**Calculated change in volume per atom and substitution energy of point defects in crystals that contain tin**

We calculated the change in volume per atom and substitution energy of 11 point defects in crystals that contain tin with MACE-MPA-0+D3(BJ), using MACE, and the results are listed below.

```
crystal     crystal structure                                                                defect  change in volume (%)  substitution energy (eV)
PtSn2S6                  C2/m                                            Br-doped, cell of 27 atoms                  2.20                      -0.1
ZnIn2SnAs4              I-42m                                            Au-doped, cell of 32 atoms                  0.40                       0.7
SnO2                 P4_2/mnm                                             N-doped, cell of 48 atoms                 -0.02                       4.3
ZrSnSeS3                 P3m1                                            Sb-doped, cell of 24 atoms                  0.46                       1.4
FeAg2SnS4                Fmm2                                            Al-doped, cell of 32 atoms                 -1.88                      -1.6
SnS2                     R-3m                                            Ca-doped, cell of 36 atoms                 -0.93                      -0.8
TiNiSn                  I-4m2  Au-doped, +0.75% biaxial strain in the (001) plane, cell of 24 atoms                  1.67                       0.6
Si2SnN4                    Cc                                             O-doped, cell of 28 atoms                  0.37                      -2.4
Ga4SnSb2Se              I-42m                                            Te-doped, cell of 32 atoms                  0.36                      -0.4
Pt2Sn3S10                C2/m                                            As-doped, cell of 45 atoms                 -0.32                       1.7
Si5SnC6                    Cm                                            Al-doped, cell of 24 atoms                  1.24                       0.5
```

Among these crystals, N-doped SnO2 has the highest substitution energy (4.3 eV) and O-doped Si2SnN4 the lowest (-2.4 eV). In this table there is no clear relation between change in volume per atom and substitution energy. The defects are neutral, and their energies are for atoms exchanged with the pure elements.